The values in this table are calculated density, mean nearest-neighbour distance and formation energy for 15 crystals of space group I4/mmm that contain selenium, obtained with MACE-MPA-0 as implemented in MACE. The mean atomic mass is taken from the formula rather than from the calculations.

```
crystal      density (g/cm³)  mean nearest-neighbour distance (Å)  mean atomic mass (u)  formation energy (eV/atom)
SnPb2Se3               7.255                                3.055                 128.3                      -0.526
ZnPb2Se3               6.949                                2.630                 119.4                      -0.463
Sn4PbSe5               6.347                                3.009                 107.7                      -0.461
AgTeSe2                6.807                                2.849                  98.4                      -0.017
TlNi2Se2               7.883                                2.576                  95.9                      -0.267
Zr2HfSe6               6.503                                2.843                  92.8                      -1.025
Sn5Se4O                5.943                                2.718                  92.5                      -0.481
Cd5Se4O                6.755                                2.593                  89.4                      -0.549
SrLi2Ta2Se7            6.016                                2.612                  84.7                      -0.921
BaCu2Se2               6.272                                2.714                  84.5                      -0.862
SrSe2                  4.275                                2.687                  81.9                      -1.230
Sr3Ga2Se6              4.738                                2.657                  79.6                      -1.263
SrLi2Nb2Se7            5.024                                2.622                  70.0                      -0.908
Ga2SeO2                5.987                                2.214                  50.1                      -1.054
Ca3SeO2                3.399                                2.403                  38.5                      -2.429
```

- The highest density in the table belongs to TlNi2Se2, at 7.883 g/cm³, and the lowest to Ca3SeO2, at 3.399 g/cm³.
- The mean atomic mass and the density tend to rise together: a higher mean atomic mass usually goes with a higher density.
- Sn5Se4O departs from this pattern relative to BaCu2Se2. Its mean atomic mass is higher, 92.5 u against 84.5 u, while its density is lower, 5.943 g/cm³ against 6.272 g/cm³.
- Sn5Se4O is less dense than BaCu2Se2 even with heavier atoms. Density equals mean atomic mass over volume per atom, and the atoms of Sn5Se4O occupy more space (25.86 Å³ against 22.37 Å³). That volume difference is the cause.
- Splitting the table gives a mean density of 5.013 g/cm³ for the 4 crystals that contain strontium and 6.373 g/cm³ for all others.